# Computed surface energy, minimum direct gap and electron affinity for films that contain oxygen

Below are the surface energy, minimum direct gap and electron affinity for 9 films that contain oxygen. I computed every value with PBEsol in SIESTA 5.4.2.

| crystal | crystal structure | film | surface energy (J/m²) | minimum direct gap (eV) | electron affinity (eV) |
|---|---|---|---|---|---|
| ZrSiO4(001) | I4_1/a | 5.2 Å | 1.2 | 4.1 | 3.281 |
| SiGeO4(001) | P2_1 | 21.1 Å | 1.6 | 2.9 | 5.144 |
| Mg3ZnO4(010) | C2/m | 7.5 Å | 2.4 | 1.4 | 2.909 |
| MgZnCdO3(11-20) | P3m1 | 7.7 Å | 1.9 | 1.0 | 4.117 |
| YTaO4(010) | P2/c | 5.4 Å | 0.7 | 4.6 | 2.973 |
| Li2TaNbO6(010) | Amm2 | 9.8 Å | 0.3 | 3.0 | 4.507 |
| LuNbO4(001) | P2/c | 10.4 Å | 1.2 | 3.3 | 3.882 |
| Na2TaNbO6(11-20) | R-3 | 5.5 Å | 0.9 | 3.4 | 2.414 |
| ZrTiO4(100) | Pmn2_1 | 3.9 Å | 0.5 | 4.2 | 3.182 |

- The surface energy runs from 0.3 J/m² for Li2TaNbO6(010) up to 2.4 J/m² for Mg3ZnO4(010).
- Crystals with a higher surface energy mostly have a smaller minimum direct gap, though not in every case.
- I note ZrSiO4(001) as an exception. Against Li2TaNbO6(010), it has the higher surface energy (1.2 J/m² against 0.3 J/m²), while its minimum direct gap is larger (4.1 eV against 3.0 eV).